## Table of density, mean nearest-neighbour distance and formation energy for crystals that contain zinc

The table lists the density, mean nearest-neighbour distance and formation energy of 12 crystals that contain zinc, calculated with PET-OMAD-S+D3(BJ) in UPET 0.3.1. Of the listed quantities, the mean atomic mass is the one that does not depend on the calculations, since the formula determines it.

```
crystal               mean atomic mass (u)  density (g/cm³)  mean nearest-neighbour distance (Å)  formation energy (eV/atom)
Zn3Hg2Te5 (I-4m2)                    123.5            6.978                                2.658                      -0.196
Zn2Cu4SiGeSe8 (Amm2)                  69.8            5.698                                2.339                      -0.296
Mg2ZnCdTe4 (P3m1)                     92.1            4.942                                2.696                      -0.508
ZnCd3Se2S2 (Pm)                       78.1            5.381                                2.443                      -0.585
ZnBeHgS3 (P3m1)                       61.9            5.511                                2.211                      -0.674
Zn5TeSeS3 (Imm2)                      63.0            5.030                                2.359                      -0.677
Zn4PbS5 (R3m)                         62.9            5.025                                2.341                      -0.729
Zn3SeS2 (Imm2)                        56.5            4.787                                2.314                      -0.779
Mg2ZnCdSe4 (P3m1)                     67.8            4.533                                2.502                      -0.842
MgZnCd2S4 (Cm)                        55.3            4.160                                2.382                      -0.907
Mg3Zn4CdS8 (Pm)                       44.0            3.563                                2.337                      -1.064
Mg2ZnCdS4 (P3m1)                      44.3            3.413                                2.385                      -1.117
```

On the whole, the density and the formation energy rise together: where the density is higher, the formation energy is mostly higher too. An exception can be seen in ZnBeHgS3 and Mg2ZnCdTe4. With a density of 5.511 g/cm³ against 4.942 g/cm³, ZnBeHgS3 has the higher density, and still its formation energy is lower: -0.674 eV/atom against -0.508 eV/atom for Mg2ZnCdTe4. Of the crystals in the table, Zn3Hg2Te5 has the highest formation energy (-0.196 eV/atom) and Mg2ZnCdS4 has the lowest formation energy (-1.117 eV/atom). Consider Mg2ZnCdS4 -1.117 eV/atom, Mg2ZnCdSe4 -0.842 eV/atom, Mg2ZnCdTe4 -0.508 eV/atom. Replacing one element with the next one down its group raises the formation energy at every step.